### Crystals that contain nitrogen, elastic constant C44 and formation energy from calculation

For 17 crystals that contain nitrogen, elastic constant C44 and formation energy were computed at the PET-OMAD-S level using UPET 0.3.1 and are summarized in the table. Mean atomic masses are derived from the formulae and do not result from the calculations.

\begin{tabular}{lrrr}
\hline
crystal & C44 (GPa) & formation energy (eV/atom) & mean atomic mass (u) \\
\hline
HfN (rock salt) & 121.1 & -1.9356 & 96 \\
Zr2Hf2TiN5 (I4mm) & 105.7 & -1.9330 & 66 \\
Zr2HfTiN4 (P-6m2) & 125.7 & -1.8786 & 58 \\
HfTaN2 (P-6m2) & 135.5 & -1.6054 & 97 \\
Hf4C3N (Pm-3m) & 143.7 & -1.3075 & 96 \\
Sc2InN3 (I4/mmm) & 121.9 & -1.3036 & 41 \\
Sc3V3N8 (P-6) & 22.2 & -1.1419 & 29 \\
HfVCN (R3m) & 180.3 & -1.1387 & 64 \\
Al2InN3 (I-4m2) & 113.6 & -0.9402 & 35 \\
Nb2WCN2 (P3m1) & 199.7 & -0.8995 & 68 \\
TaMoN2 (P-3m1) & 261.0 & -0.8623 & 76 \\
ScGa3In2N6 (P3m1) & 54.8 & -0.5354 & 47 \\
ZnSiN2 (R-3m) & 60.7 & -0.5243 & 30 \\
W3Mo5N8 (P-6m2) & 211.1 & -0.5151 & 71 \\
Ga6PN5 (P3m1) & 74.0 & -0.4539 & 43 \\
ScGaIn2N4 (R-3m) & 90.3 & -0.4434 & 50 \\
Ga3InAsN3 (P3m1) & 47.0 & -0.1696 & 55 \\
\hline
\end{tabular}

The elastic constant C44 of TaMoN2, 261.0 GPa, is the maximum of the set. The minimum, 22.2 GPa, belongs to Sc3V3N8. The data show a general trend of mean atomic mass rising with elastic constant C44.

Compared with HfN, HfVCN has a higher elastic constant C44 (180.3 GPa against 121.1 GPa), while its mean atomic mass is lower (64 u against 96 u). The tendency is also broken by Al2InN3 relative to Ga3InAsN3: elastic constant C44 of 113.6 GPa against 47.0 GPa, but mean atomic mass of 35 u against 55 u, so the mean atomic mass of Al2InN3 is lower despite its higher elastic constant C44. Mean elastic constant C44: 66.5 GPa for the 4 crystals that contain gallium, 138.6 GPa for the rest.